## Calculated density, mean nearest-neighbour distance and net spin moment per atom of crystals of space group Fm-3m

For 9 crystals of space group Fm-3m, the density, mean nearest-neighbour distance and net spin moment per atom were calculated with LDA. The calculations were run in GPAW, and the results are collected in the table. The mean atomic mass is not a calculated result but follows from the formula.

| crystal | mean atomic mass (u) | density (g/cm³) | mean nearest-neighbour distance (Å) | net moment per atom (μB) |
|---|---|---|---|---|
| CoW3 | 152.6 | 17.925 | 2.638 | 0.29 |
| FeCoPb2O6 | 62.5 | 9.791 | 2.033 | 0.48 |
| Cr3Te | 70.9 | 9.178 | 2.554 | 0.19 |
| Cd6Mo | 110.1 | 9.155 | 2.912 | 0.00 |
| Ba2FeCoO6 | 48.5 | 7.061 | 2.075 | 0.60 |
| Cs2TlNiF6 | 64.3 | 6.472 | 2.187 | 0.10 |
| Sr2FeCoO6 | 38.6 | 6.141 | 2.020 | 0.53 |
| Ca2FeCoO6 | 29.1 | 4.889 | 1.986 | 0.52 |
| Li6NiCl8 | 25.6 | 2.619 | 2.419 | 0.13 |

A tendency can be seen for the mean nearest-neighbour distance to be smaller in crystals whose net spin moment per atom is larger. An exception is found for CoW3 and Cs2TlNiF6: the net spin moment per atom of CoW3 is larger (0.29 μB against 0.10 μB), yet its mean nearest-neighbour distance is larger (2.638 Å against 2.187 Å). A steady rise in net spin moment per atom is seen down the group: Ca2FeCoO6 0.52 μB, Sr2FeCoO6 0.53 μB, Ba2FeCoO6 0.60 μB. The 4 crystals that contain oxygen have a mean net spin moment per atom of 0.53 μB, the others one of 0.14 μB. These results do not indicate which of the crystals can be made. Some of them have so far existed only on paper.